Debye temperature and minimum optical phonon frequency in crystals of four elements, computed values

Below are Debye temperature and minimum optical phonon frequency for 7 crystals of four elements. All numbers come from PBEsol calculations run in the unnamed plane-wave code.

```
crystal      structure  elastic Debye temperature (K)  min. optical phonon at Γ (cm⁻¹)
MgSiAsP     I2_12_12_1                          372.3                            90.26
Zn2Cd2SeS3         R3m                          255.4                            35.03
Ag2SnTe2Se      Cmc2_1                          154.0                            20.94
KLi2AsO4         I-42m                          455.0                           155.48
Ga3InAs2N2        P3m1                          321.3                            29.40
ZrTiPb2O6           Cm                          281.8                            27.52
CdHg2SeS2       Cmc2_1                          167.8                            25.23
```

Crystals with a higher minimum optical phonon frequency mostly have a higher Debye temperature as well, though not in every case. Zn2Cd2SeS3 and Ga3InAs2N2 go against this: Zn2Cd2SeS3 has the higher minimum optical phonon frequency (35.03 cm⁻¹ against 29.40 cm⁻¹), yet its Debye temperature is lower, 255.4 K against 321.3 K. Whether each crystal can actually be made is not settled by these calculations. Some are only on paper.